We calculated the density and volume per atom of 19 crystals of space group P4/mmm that contain selenium using PBE as implemented in VASP 6.6.1. The table below collects the values. The column of mean atomic masses derived from the formulas, not from the calculations.

```
crystal   mean atomic mass (u)  density (g/cm³)  volume per atom (Å³)
TiGaSe3                  70.90              5.4                  21.7
Ca2TeSe                  71.68              4.0                  29.7
GaSe4                    77.12              5.2                  24.6
TiPdSe2                  78.06              7.7                  16.8
Ge3SnSe4                 81.56              5.6                  24.1
InSe5                    84.95              5.0                  28.1
Zr3PdSe4                 87.00              7.6                  19.1
SbSe4                    87.53              5.6                  26.1
MgCd5Se6                 88.35              6.3                  23.3
Cd2Se3                   92.35              4.5                  34.4
ZrHfSe4                  97.60              6.9                  23.6
YReSe4                   98.50              7.2                  22.9
HoNbSe3                  98.95              4.9                  33.9
ZrWSe3                  102.40              6.2                  27.4
InBiSe4                 106.61              7.0                  25.3
WSe2                    113.93              8.2                  23.2
Sb5Se                   114.63              7.3                  26.2
PdPtSe2                 114.86             11.2                  17.1
SnPb5Se6                135.71              7.6                  29.7
```

The volume per atom and the density tended to move in opposite directions in this table. Not every pair followed this tendency. SnPb5Se6 had the larger volume per atom (29.7 Å³ against 21.7 Å³ for TiGaSe3), yet its density was higher: 7.6 g/cm³ against 5.4 g/cm³. At first sight SnPb5Se6 might have been expected to be the lighter material, since each of its atoms occupied more space than in TiGaSe3. Its atoms, however, averaged 135.71 u against 70.90 u. With density equal to mean atomic mass over volume per atom, that settled the matter in favour of SnPb5Se6. Averaged over the 3 crystals that contain palladium, the density came to 8.8 g/cm³. For the others it was 6.1 g/cm³.